# Outward shift of the neighbours, density of states near the Fermi level and maximum shift of a host atom, computed for point defects in crystals that contain tungsten

Values of outward shift of the neighbours, density of states near the Fermi level and maximum shift of a host atom for 6 point defects in crystals that contain tungsten are given below. They were computed with the unnamed code using r2SCAN.

```
crystal   crystal structure                                               defect  mean outward shift of neighbours (Å)  DOS within 0.4 eV of the Fermi level (states/eV per atom)  max. shift of a host atom (Å)
Ta3W2                  Fmmm                   Ta-on-W antisite, cell of 35 atoms                                  0.01                                                       0.87                            0.0
WGe2                 I4/mmm                          W vacancy, cell of 47 atoms                                 -0.05                                                       0.18                            0.1
Ti3WC2                 Ima2   C vacancy (next to 4 Ti and 2 W), cell of 23 atoms                                  0.00                                                       0.62                            0.1
TaW2Si6                C2/m  Si vacancy (next to 5 Si and 5 W), cell of 26 atoms                                 -0.02                                                       0.31                            0.1
Ti2NbWO8                 Pm            O vacancy (site 3 of 8), cell of 23 atoms                                 -0.12                                                       0.36                            0.3
WSiC2                   R3m     Si-on-C antisite (4-fold site), cell of 28 atoms                                  0.34                                                       0.41                            0.7
```

A higher density of states near the Fermi level mostly goes with a larger outward shift of the neighbours. The Ta-on-W antisite in Ta3W2 and the Si-on-C antisite in WSiC2 do not follow this tendency. The density of states near the Fermi level of the Ta-on-W antisite in Ta3W2 is higher (0.87 states/eV per atom vs. 0.41 states/eV per atom), yet its outward shift of the neighbours is smaller than that of the Si-on-C antisite in WSiC2 (0.01 Å vs. 0.34 Å). Of all entries, the Ta-on-W antisite in Ta3W2 has the highest density of states near the Fermi level, at 0.87 states/eV per atom, and the W vacancy in WGe2 the lowest, at 0.18 states/eV per atom.